## Computed density of states near the Fermi level and Fermi velocity for crystals of two elements

Runs in Quantum ESPRESSO with PBE gave the density of states near the Fermi level and Fermi velocity of the 10 crystals of two elements listed in the table. Structures used here came from an earlier relaxation with PBEsol. Unlike the other columns, the mean atomic mass followed directly from the formula.

```
crystal   structure  DOS within 0.2 eV of the Fermi level (states/eV per atom)  mean atomic mass (u)  mean Fermi velocity (×10⁵ m/s)
NiRu           R-3m                                                       1.33                    80                           3.634
MnCo        WC type                                                       1.29                    57                           3.195
Co3Au    Cu3Au type                                                       1.01                    93                           3.506
FeRh      CsCl type                                                       0.95                    79                           3.127
FeSi      NiAs type                                                       0.91                    42                           3.689
Nb2B      CdI2 type                                                       0.66                    66                           3.903
WMo2           Fmmm                                                       0.57                   125                           7.306
NbMo2          Fmmm                                                       0.54                    95                           7.947
YSi            Cmcm                                                       0.53                    58                           4.313
LaSi2        I4/mmm                                                       0.48                    65                           6.437
```

The highest Fermi velocity in the table was found for NbMo2, at 7.947 ×10⁵ m/s. The lowest Fermi velocity was that of FeRh, at 3.127 ×10⁵ m/s. The table showed a tendency for the density of states near the Fermi level to be lower in crystals whose Fermi velocity was higher. NiRu and FeRh were one exception. Although NiRu had the higher Fermi velocity (3.634 ×10⁵ m/s, against 3.127 ×10⁵ m/s for FeRh), its density of states near the Fermi level of 1.33 states/eV per atom was higher than the 0.95 states/eV per atom of FeRh. Although the Fermi velocity was almost equal for NiRu and FeSi (3.634 ×10⁵ m/s, 3.689 ×10⁵ m/s), the density of states near the Fermi level was 1.33 states/eV per atom for NiRu and 0.91 states/eV per atom for FeSi.